## Results for indium vacancies in crystals that contain phosphorus: maximum shift of a host atom and outward shift of the neighbours

The maximum shift of a host atom and outward shift of the neighbours shown here for 13 indium vacancies in crystals that contain phosphorus come from MACE-MPA-0 calculations run in MACE 0.3.16.

```
crystal     crystal structure                                                               defect  max. shift of a host atom (Å)  mean outward shift of neighbours (Å)
InP                  wurtzite                                         In vacancy, cell of 35 atoms                          0.162                                  -0.2
Al2In3SbP4                 Cm                           In vacancy (next to 4 P), cell of 29 atoms                          0.225                                  -0.1
Ga2InP3                 I-4m2                                         In vacancy, cell of 29 atoms                          0.239                                  -0.2
AlInP2                  P-4m2  In vacancy, −1% biaxial strain in the (001) plane, cell of 31 atoms                          0.277                                  -0.2
Al2GaIn2P5                 Cm                           In vacancy (site 2 of 2), cell of 29 atoms                          0.298                                  -0.2
In3As2P                  Imm2                  In vacancy (next to 3 As and 1 P), cell of 29 atoms                          0.313                                  -0.3
In4As3P                   R3m                           In vacancy (site 3 of 4), cell of 31 atoms                          0.361                                  -0.2
In5As2P3                  R3m                           In vacancy (site 3 of 5), cell of 29 atoms                          0.387                                  -0.2
In4AsP3                  Amm2                  In vacancy (next to 1 As and 3 P), cell of 31 atoms                          0.387                                  -0.2
In6As5P                  P3m1                           In vacancy (site 1 of 6), cell of 35 atoms                          0.409                                  -0.1
AlInAsP                   R3m                                         In vacancy, cell of 27 atoms                          0.509                                  -0.4
Al2InAsP2                Imm2                                         In vacancy, cell of 29 atoms                          0.557                                  -0.3
In4AsPO10                  P1                           In vacancy (site 4 of 4), cell of 31 atoms                          0.946                                   0.1
```

In these data, outward shift of the neighbours and maximum shift of a host atom do not appear to be related in any clear way.